For 7 crystals that contain lithium, the table gives the effective hole mass and minimum direct gap. These are calculated values, obtained with PBEsol in GPAW. The mean atomic mass column is read off the formula of each crystal and was not calculated.

| crystal | mean atomic mass (u) | hole mass (mₑ) | minimum direct gap (eV) |
|---|---|---|---|
| LiCuS (P4_2/mmc) | 34.18 | 0.2 | 0.37 |
| BaLiP (P-62m) | 58.41 | 0.3 | 0.67 |
| Li2AgSbBr6 (Fm-3m) | 72.29 | 0.3 | 1.84 |
| Li2P2C (I4/mmm) | 17.57 | 0.3 | 0.94 |
| Li2MgZnH6 (Fm-3m) | 10.96 | 0.5 | 0.96 |
| Li2GePbS4 (I-4) | 52.74 | 0.9 | 1.69 |
| Li3SbS3 (R-3) | 34.11 | 1.0 | 2.06 |

The minimum direct gap ranges from 0.37 eV for LiCuS up to 2.06 eV for Li3SbS3. If we compare two crystals, the one with the larger minimum direct gap will in most cases also have the larger effective hole mass. One exception: Li2AgSbBr6 has a larger minimum direct gap than Li2MgZnH6 (1.84 eV against 0.96 eV), while its effective hole mass is smaller (0.3 mₑ against 0.5 mₑ).